In the table below, 7 crystals that contain indium are listed together with their Young's modulus, longitudinal speed of sound and mean nearest-neighbour distance, which were calculated with r2SCAN using VASP.

<table>
<tr><th>crystal</th><th>Young's modulus (GPa)</th><th>longitudinal speed of sound (km/s)</th><th>mean nearest-neighbour distance (Å)</th></tr>
<tr><td>InCuTe2 (I-42d)</td><td>56.89</td><td>3.6</td><td>2.6454</td></tr>
<tr><td>GaInCu2Se4 (I-4)</td><td>71.09</td><td>4.2</td><td>2.4416</td></tr>
<tr><td>InAs (zinc blende)</td><td>73.89</td><td>4.2</td><td>2.6456</td></tr>
<tr><td>In4SbAsP2 (Pmm2)</td><td>75.36</td><td>4.3</td><td>2.6271</td></tr>
<tr><td>ScInO3 (cubic perovskite)</td><td>124.23</td><td>6.2</td><td>2.1776</td></tr>
<tr><td>Ga2InN3 (P3m1)</td><td>212.50</td><td>6.6</td><td>1.9722</td></tr>
<tr><td>InAlN2 (P-4m2)</td><td>219.68</td><td>7.2</td><td>1.9748</td></tr>
</table>

The largest mean nearest-neighbour distance in the table is found for InAs (2.6456 Å), the smallest for Ga2InN3 (1.9722 Å). For most entries, a higher longitudinal speed of sound is accompanied by a smaller mean nearest-neighbour distance. InAs and InCuTe2 run against this tendency. Although InAs has the higher longitudinal speed of sound (4.2 km/s, compared with 3.6 km/s for InCuTe2), its mean nearest-neighbour distance of 2.6456 Å is larger than the 2.6454 Å of InCuTe2.